This page collects calculated substitution energy and maximum gap near the Fermi level for 12 zinc-doped crystals. The calculations used PBEsol in Quantum ESPRESSO.

```
crystal     crystal structure                      defect  substitution energy (eV)  max. gap near the Fermi level (eV)
AgBr                rock salt  Zn-doped, cell of 32 atoms                      0.23                                 0.3
Ga6As5P                  P3m1  Zn-doped, cell of 36 atoms                      0.65                                 0.6
ScAlGaN3                 I4mm  Zn-doped, cell of 30 atoms                      1.56                                 0.8
Sc2Al2InN5                R3m  Zn-doped, cell of 40 atoms                      0.61                                 0.8
CuCSN                  P6_3mc  Zn-doped, cell of 32 atoms                      1.38                                 1.1
ScGaInN3                 P3m1  Zn-doped, cell of 24 atoms                      1.55                                 1.4
Al5InN6                  P3m1  Zn-doped, cell of 48 atoms                      4.20                                 1.4
Li2Ta2PbO7             I4/mmm  Zn-doped, cell of 24 atoms                      2.82                                 2.5
Al2GaN3                  P3m1  Zn-doped, cell of 48 atoms                      4.47                                 3.0
Li2TaNbO6                  R3  Zn-doped, cell of 40 atoms                      2.95                                 3.2
Li3AlGa2O6               C2/m  Zn-doped, cell of 48 atoms                      4.46                                 3.8
LiAlO2               P4_12_12  Zn-doped, cell of 32 atoms                      3.99                                 3.9
```

Zn-doped LiAlO2 has the largest maximum gap near the Fermi level here (3.9 eV). Zn-doped AgBr has the smallest (0.3 eV). A higher substitution energy mostly goes with a larger maximum gap near the Fermi level here. Compare Zn-doped Al2GaN3 (substitution energy 4.47 eV, maximum gap near the Fermi level 3.0 eV) with Zn-doped LiAlO2 (substitution energy 3.99 eV, maximum gap near the Fermi level 3.9 eV). Here the crystal with the higher substitution energy has the smaller maximum gap near the Fermi level. 4 crystals in the table contain oxygen. Their mean maximum gap near the Fermi level is 3.4 eV, compared with 1.2 eV for the remaining ones.

These are neutral defects. Atoms removed or added are exchanged with the pure elements.